In this exercise we work with 10 crystals of space group Fm-3m that contain oxygen, whose maximum atomic spin moment, band gap on the k-point mesh and lattice parameter a were computed at the PBE+U level in VASP. A gap below 0.1 eV counts as zero. The mean atomic mass is not a calculated result: it follows directly from the formula.

| crystal | max. spin moment of an atom (μB) | gap on the k-point mesh (eV) | a (Å) | mean atomic mass (u) |
|---|---|---|---|---|
| Ca2CrReO6 | 2.7 | 0.00 | 7.815 | 41 |
| Ba2CrIrO6 | 2.8 | 0.00 | 8.072 | 61 |
| CaMn6O8 | 4.3 | 0.00 | 9.668 | 33 |
| Sr2VCrO6 | 2.8 | 1.26 | 7.802 | 37 |
| Ba2ZrMnO6 | 3.1 | 1.69 | 8.150 | 52 |
| Ca2NiMoO6 | 1.8 | 2.63 | 7.823 | 33 |
| Ti3MnO4F6 | 4.7 | 2.64 | 10.317 | 27 |
| Sr2GdSbO6 | 6.8 | 3.35 | 8.463 | 55 |
| Zr3MnO4F6 | 4.7 | 3.36 | 10.862 | 36 |
| Hf3MnO4F6 | 4.7 | 3.54 | 10.769 | 55 |

Along Ti3MnO4F6 2.64 eV, Zr3MnO4F6 3.36 eV, Hf3MnO4F6 3.54 eV, where one element moves down its group, the band gap on the k-point mesh goes up with each step. If the rows are compared pairwise, the one with the larger lattice parameter a usually also has the larger band gap on the k-point mesh. Compare CaMn6O8 with Ca2NiMoO6. With 9.668 Å against 7.823 Å, CaMn6O8 has the larger lattice parameter a, and still its band gap on the k-point mesh is smaller: 0.00 eV against 2.63 eV. Turning to Ba2CrIrO6 and Sr2VCrO6, we meet another exception. The lattice parameter a is larger for Ba2CrIrO6 (8.072 Å) than for Sr2VCrO6 (7.802 Å), yet the band gap on the k-point mesh of Ba2CrIrO6 is smaller, at 0.00 eV compared with 1.26 eV for Sr2VCrO6. If only the 3 crystals that contain chromium are taken, the mean band gap on the k-point mesh is 0.42 eV. Without them it is 2.46 eV.